**Crystals that contain carbon: elastic constant C11 and formation energy**

This table summarizes calculated values of elastic constant C11 and formation energy for 13 crystals that contain carbon. Each value comes from MACE-MPA-0, as implemented in MACE.

```
crystal,structure,C11 (GPa),formation energy (eV/atom)
GePb4C3,P-43m,85,1.192
Cd6PtRuC2,P4/mmm,128,0.921
In2CN,R-3m,173,0.900
YFeBC,P4mm,244,-0.232
NbSiC2,R3m,253,0.055
Ti5SiC6,P31m,284,-0.397
B2TeC,I-42d,294,0.505
Ti8Al2C3N3,P-3m1,403,-1.173
Cr4CN3,Pm-3m,448,-0.330
ZrNbCN,P4/nmm,508,-1.167
HfTiCN,P4mm,513,-1.371
TaNbVC3,P3m1,565,-0.505
HfW2Mo3C6,P3m1,588,-0.111
```

At one end of the range stands GePb4C3, with a formation energy of 1.192 eV/atom, and at the other HfTiCN, with -1.371 eV/atom. The elastic constant C11 and the formation energy broadly move in opposite directions: where the elastic constant C11 is higher, the formation energy is usually lower. Among the departures from this tendency is HfW2Mo3C6. Its elastic constant C11 of 588 GPa exceeds the 403 GPa of Ti8Al2C3N3, whereas its formation energy (-0.111 eV/atom) is higher than the -1.173 eV/atom found for Ti8Al2C3N3. Averaged over the 3 crystals that contain titanium, the formation energy is -0.980 eV/atom, while the remaining crystals average 0.123 eV/atom.